This table covers 17 crystals of space group R-3m. For each crystal it gives formation energy, maximum atomic spin moment and volume per atom. The values come from PBE+U calculations run in VASP 6.6.1.

```json
[
  {"crystal": "KNa6VO6", "formation energy (eV/atom)": -1.69, "max. spin moment of an atom (μB)": 0.0, "volume per atom (Å³)": 13.71},
  {"crystal": "V3Tl2NiO8", "formation energy (eV/atom)": -1.84, "max. spin moment of an atom (μB)": 1.9, "volume per atom (Å³)": 12.88},
  {"crystal": "Cr3CdNiO8", "formation energy (eV/atom)": -1.73, "max. spin moment of an atom (μB)": 2.2, "volume per atom (Å³)": 12.80},
  {"crystal": "LiZn2Cr3O8", "formation energy (eV/atom)": -2.09, "max. spin moment of an atom (μB)": 2.6, "volume per atom (Å³)": 10.50},
  {"crystal": "Li4Co3RuO8", "formation energy (eV/atom)": -1.72, "max. spin moment of an atom (μB)": 2.6, "volume per atom (Å³)": 9.26},
  {"crystal": "Li4Co3TeO8", "formation energy (eV/atom)": -1.78, "max. spin moment of an atom (μB)": 2.7, "volume per atom (Å³)": 9.77},
  {"crystal": "K2MnB2O6", "formation energy (eV/atom)": -2.35, "max. spin moment of an atom (μB)": 3.1, "volume per atom (Å³)": 12.03},
  {"crystal": "VCr3Tl2O8", "formation energy (eV/atom)": -1.92, "max. spin moment of an atom (μB)": 3.1, "volume per atom (Å³)": 13.00},
  {"crystal": "MgMn3CoO8", "formation energy (eV/atom)": -1.96, "max. spin moment of an atom (μB)": 3.2, "volume per atom (Å³)": 11.45},
  {"crystal": "Sr3VMn2O9", "formation energy (eV/atom)": -2.59, "max. spin moment of an atom (μB)": 3.5, "volume per atom (Å³)": 12.78},
  {"crystal": "Na2Mn3BiO8", "formation energy (eV/atom)": -1.81, "max. spin moment of an atom (μB)": 3.9, "volume per atom (Å³)": 12.99},
  {"crystal": "Zn2CrFe3O8", "formation energy (eV/atom)": -1.88, "max. spin moment of an atom (μB)": 4.3, "volume per atom (Å³)": 11.05},
  {"crystal": "Mn3FeCo2O8", "formation energy (eV/atom)": -1.75, "max. spin moment of an atom (μB)": 4.3, "volume per atom (Å³)": 11.06},
  {"crystal": "NaMn2O3", "formation energy (eV/atom)": -1.83, "max. spin moment of an atom (μB)": 4.6, "volume per atom (Å³)": 15.19},
  {"crystal": "Ta4Mn3O12F2", "formation energy (eV/atom)": -3.00, "max. spin moment of an atom (μB)": 4.7, "volume per atom (Å³)": 13.41},
  {"crystal": "EuFe6Co6C6", "formation energy (eV/atom)": 0.09, "max. spin moment of an atom (μB)": 6.7, "volume per atom (Å³)": 9.69},
  {"crystal": "GdCo12C6", "formation energy (eV/atom)": 0.05, "max. spin moment of an atom (μB)": 6.9, "volume per atom (Å³)": 9.54}
]
```

In this table, the maximum atomic spin moment and the volume per atom show no clear relation. Consider the 3 crystals that contain iron. Their maximum atomic spin moment averages 5.1 μB. The remaining crystals average 3.2 μB.